The table below lists the shear modulus, density, bulk modulus and formation energy of 10 crystals of three elements, calculated with PBEsol in the unnamed plane-wave code.

```
crystal,structure,shear modulus (GPa),density (g/cm³),bulk modulus (GPa),formation energy (eV/atom)
Cs5RbCl6,P-3m1,7,3.333,14.9,-2.019
NaHgP,P6_3mc,13,5.577,33.2,-0.204
HgCdTe2,Cm,14,6.867,41.6,-0.262
SrGeF6,Fm-3m,21,3.070,53.9,-3.082
Th8Cd3Cu,P422,29,11.424,75.5,-0.040
Sn4Se3S,Pmmm,32,6.011,56.6,-0.447
HfRhP,half-Heusler,59,10.110,179.9,-1.022
Co3Ni2Pt,I4_1/amd,116,11.999,240.2,-0.026
Sc6GaN7,C2/m,148,4.751,212.8,-1.771
TaNbC2,C2/m,223,11.265,332.6,-0.664
```

The lowest bulk modulus is obtained for Cs5RbCl6 (14.9 GPa) and the highest bulk modulus for TaNbC2 (332.6 GPa). Where a crystal has a higher shear modulus than another, its bulk modulus is in most cases higher as well. Exceptions exist, such as Sn4Se3S compared with Th8Cd3Cu. The shear modulus of Sn4Se3S (32 GPa) is higher than that of Th8Cd3Cu (29 GPa), but its bulk modulus (56.6 GPa) is lower than 75.5 GPa.